# Crystals with the rock-salt structure: mean nearest-neighbour distance, density and lattice parameter c

For 7 crystals with the rock-salt structure, the following table gives the mean nearest-neighbour distance, density and lattice parameter c as calculated with r2SCAN in VASP.

```
crystal  mean nearest-neighbour distance (Å)  density (g/cm³)  c (Å)
NiO                                    2.095              6.7   4.19
AlAs                                   2.630              4.7   9.12
CuBi                                   2.785             10.5   9.65
AuSn                                   2.844             11.4   5.69
CdTe                                   3.042              7.1   6.10
GdSb                                   3.134              7.5   6.27
NdSb                                   3.205              6.7   6.41
```

The lattice parameter c is largest for CuBi, at 9.65 Å, and smallest for NiO, at 4.19 Å. Across the table, the lattice parameter c gives no clear indication of the mean nearest-neighbour distance.